## Table of lattice parameter c and lattice parameter b for crystals of space group C222_1 that contain arsenic

I ran PET-MAD-S 1.6 calculations in UPET 0.3.1 for 7 crystals of space group C222_1 that contain arsenic, and the table gives their lattice parameter c and lattice parameter b. I did not calculate the mean atomic mass. It comes directly from the chemical formula.

| crystal | c (Å) | b (Å) | mean atomic mass (u) |
|---|---|---|---|
| AlGa2AsP2 | 5.531 | 16.5913 | 50.55 |
| In3AsP2 | 5.969 | 17.9216 | 80.22 |
| In3As2P | 6.032 | 18.0989 | 87.55 |
| AlGa2AsN2 | 4.886 | 14.3573 | 44.89 |
| AlGa2Sb2As | 5.988 | 17.9269 | 80.81 |
| AlGaInAs3 | 5.803 | 17.5633 | 72.72 |
| Al3AsP2 | 5.542 | 16.6230 | 36.30 |

The largest lattice parameter c in the table belongs to In3As2P (6.032 Å), the smallest to AlGa2AsN2 (4.886 Å). Ranking the crystals by lattice parameter b reproduces their ranking by lattice parameter c exactly. For the crystals that contain indium, 3 in all, the mean lattice parameter c comes to 5.935 Å, against 5.487 Å for the remaining ones.